Here we compare 14 crystals of space group C2/m that contain silicon. For each one the table gives the density of states near the Fermi level, density and mean nearest-neighbour distance. The values come from PBEsol calculations in GPAW 26.7.0.

| crystal | DOS within 0.2 eV of the Fermi level (states/eV per atom) | density (g/cm³) | mean nearest-neighbour distance (Å) |
|---|---|---|---|
| Hg3Os4Si3 | 0.6 | 14.10 | 2.53 |
| Pt2W3Si4 | 0.5 | 13.61 | 2.59 |
| Pd2W3Si4 | 0.6 | 11.45 | 2.56 |
| Hf2SiGe | 0.4 | 10.72 | 2.70 |
| Zr2W3Si4 | 0.6 | 10.03 | 2.60 |
| VW2Si4Ge2 | 0.3 | 9.13 | 2.58 |
| NbWSi2Ge2 | 0.3 | 9.03 | 2.66 |
| LuYNi4Si4 | 0.6 | 7.06 | 2.41 |
| Zr2SiGe | 0.4 | 6.50 | 2.72 |
| SiGePb | 0.1 | 6.36 | 2.50 |
| Si3Pb2 | 0.1 | 6.21 | 2.48 |
| VMnSi4 | 0.4 | 5.06 | 2.48 |
| SiGeC | 0.1 | 4.36 | 1.84 |
| Si3C2 | 0.1 | 2.97 | 1.79 |

The density and the density of states near the Fermi level tend to rise together. A higher density usually goes with a higher density of states near the Fermi level. An exception is Hf2SiGe against LuYNi4Si4. Its density is higher (10.72 g/cm³ against 7.06 g/cm³), yet its density of states near the Fermi level is lower (0.4 states/eV per atom against 0.6 states/eV per atom). Another exception comes from Pt2W3Si4 and Zr2W3Si4. The density of Pt2W3Si4 is 13.61 g/cm³, and that of Zr2W3Si4 is 10.03 g/cm³. So Pt2W3Si4 has the higher density. Still, its density of states near the Fermi level of 0.5 states/eV per atom is lower than the 0.6 states/eV per atom of Zr2W3Si4.